**Calculated maximum shift of a host atom, outward shift of the neighbours and defect formation energy of aluminium vacancies**

In the table I have put together the maximum shift of a host atom, outward shift of the neighbours and defect formation energy of 12 aluminium vacancies. I calculated every value myself in UPET 0.3.1 at the PET-OMAD-S level.

```
crystal     crystal structure                                                      defect  max. shift of a host atom (Å)  mean outward shift of neighbours (Å)  defect formation energy (eV)
AlBAsN                     Cm                                Al vacancy, cell of 35 atoms                          1.424                                   0.1                        -0.462
Al2Au                  I4/mcm                                Al vacancy, cell of 23 atoms                          0.702                                   0.1                         0.505
AlAs                rock salt                                Al vacancy, cell of 53 atoms                          0.052                                   0.0                         1.529
ZrAl2                P6_3/mmc                  Al vacancy (site 2 of 2), cell of 35 atoms                          0.149                                  -0.1                         1.839
Hf5Al2C3                 R-3m                                Al vacancy, cell of 29 atoms                          0.048                                   0.0                         2.259
TiNbAl6                  C2/m  Al vacancy (next to 8 Al, 3 Nb and 1 Ti), cell of 23 atoms                          0.115                                   0.0                         2.364
TiAl3                  I4/mmm                  Al vacancy (site 2 of 2), cell of 35 atoms                          0.065                                   0.0                         2.431
Zr2AlN               P6_3/mmc                                Al vacancy, cell of 31 atoms                          0.065                                   0.0                         2.694
Al5Sb2As2P                 Cm   Al vacancy (next to 1 As, 1 P and 2 Sb), cell of 29 atoms                          0.454                                  -0.3                         2.771
Al3SbAs2                 P3m1                 Al vacancy (next to 4 As), cell of 23 atoms                          0.331                                  -0.2                         3.397
GaAl3As4                   Cm                  Al vacancy (site 3 of 3), cell of 31 atoms                          0.285                                  -0.3                         3.697
AlRu                CsCl type                                Al vacancy, cell of 31 atoms                          0.052                                  -0.1                         4.540
```

- The outward shift of the neighbours and the defect formation energy mostly move in opposite directions: when the outward shift of the neighbours is larger, the defect formation energy is usually lower.
- For the Al vacancy in Zr2AlN and the Al vacancy in ZrAl2, the relation is reversed. The outward shift of the neighbours of the Al vacancy in Zr2AlN is larger (0.0 Å against -0.1 Å), but its defect formation energy is higher (2.694 eV against 1.839 eV).
- The Al vacancy in AlRu is another exception: its outward shift of the neighbours is larger than that of the Al vacancy in Al5Sb2As2P (-0.1 Å against -0.3 Å), but its defect formation energy is higher (4.540 eV against 2.771 eV).

The defects are neutral, and their energies are for atoms exchanged with the pure elements.